### Crystals that contain tin: volume per atom and band gap

We calculated volume per atom and band gap for 18 crystals that contain tin with RPBE, using SIESTA 5.4.2. The table gives the results. Mean atomic masses are taken from the formulas, not from the calculations.

| crystal | structure | mean atomic mass (u) | volume per atom (Å³) | band gap (eV) |
|---|---|---|---|---|
| SnBi | Cmce | 163.8 | 31.9 | 0.000 |
| ZrSnPb2O6 | P4mm | 72.0 | 15.1 | 2.293 |
| Ni3Sn2S2 | R-3m | 68.2 | 17.6 | 0.000 |
| Hf2SnO6 | C222 | 63.5 | 25.1 | 3.451 |
| BaSnO3 | cubic perovskite | 60.8 | 15.3 | 0.000 |
| GeSn6Pb9 | R3m | 165.6 | 42.0 | 0.000 |
| SiSn | Cm | 73.4 | 28.5 | 0.000 |
| ZnCd3Sn2Se5S | P3m1 | 88.9 | 32.1 | 0.564 |
| SnPb4Se5 | I4/mmm | 134.2 | 31.4 | 0.425 |
| La3Sn2N3O4 | Immm | 63.3 | 15.6 | 0.737 |
| GeSn3O8 | P3 | 46.4 | 23.3 | 1.812 |
| Si2Ge4SnPb | Cm | 84.1 | 27.7 | 0.000 |
| SnO2 | rutile | 50.2 | 13.3 | 0.000 |
| ZrSn3S8 | R-3m | 58.7 | 25.5 | 0.659 |
| CuSn4 | Ccce | 107.7 | 25.9 | 0.000 |
| GeSn3C2 | I-4m2 | 75.5 | 21.4 | 0.000 |
| SiSn | C2/c | 73.4 | 28.3 | 0.256 |
| Si2SnO6 | C2 | 30.1 | 14.9 | 3.011 |

Of the crystals listed, GeSn6Pb9 has the largest volume per atom (42.0 Å³) and SnO2 the smallest volume per atom (13.3 Å³). Crystals with a larger volume per atom mostly have a higher mean atomic mass. An exception: the volume per atom of GeSn3O8 is larger than that of ZrSnPb2O6 (23.3 Å³ against 15.1 Å³), whereas its mean atomic mass is lower (46.4 u against 72.0 u). ZrSn3S8 is a further exception: its volume per atom is larger than that of Ni3Sn2S2 (25.5 Å³ against 17.6 Å³), yet its mean atomic mass is lower (58.7 u against 68.2 u). Of the crystals listed, 7 contain oxygen. Their mean volume per atom is 17.5 Å³, compared with 28.4 Å³ for the others.